The band gaps given here for 9 crystals of space group R3m were obtained by calculation, with HSE03 as the method and the unnamed code as the code. These calculations start from structures relaxed in a preceding step with r2SCAN. Unlike the other columns, the mean atomic mass comes from the formula of each crystal rather than from the calculations.

\begin{tabular}{lrr}
\hline
crystal & mean atomic mass (u) & band gap (eV) \\
\hline
Ga5As2P2N & 57.44 & 0.0 \\
In2AsN & 79.64 & 0.0 \\
In5Sb2AsP2 & 95.45 & 0.0 \\
In2SbN & 91.35 & 0.0 \\
Al5As2P2N & 36.07 & 0.5 \\
B5As2P2N & 27.98 & 0.6 \\
AlInP2 & 50.94 & 1.8 \\
Zn3GaInO6 & 43.33 & 2.6 \\
Li2HN & 7.22 & 3.8 \\
\hline
\end{tabular}

The two properties tend to move in opposite directions: where the band gap is larger, the mean atomic mass is usually lower. The comparison between AlInP2 and Al5As2P2N departs from this pattern, since AlInP2 has the larger band gap, 1.8 eV against 0.5 eV, while its mean atomic mass is higher, 50.94 u against 36.07 u. The comparison of Zn3GaInO6 with B5As2P2N gives another exception. Although the band gap of Zn3GaInO6 is larger at 2.6 eV, against 0.6 eV for B5As2P2N, its mean atomic mass of 43.33 u is higher than the 27.98 u found for B5As2P2N.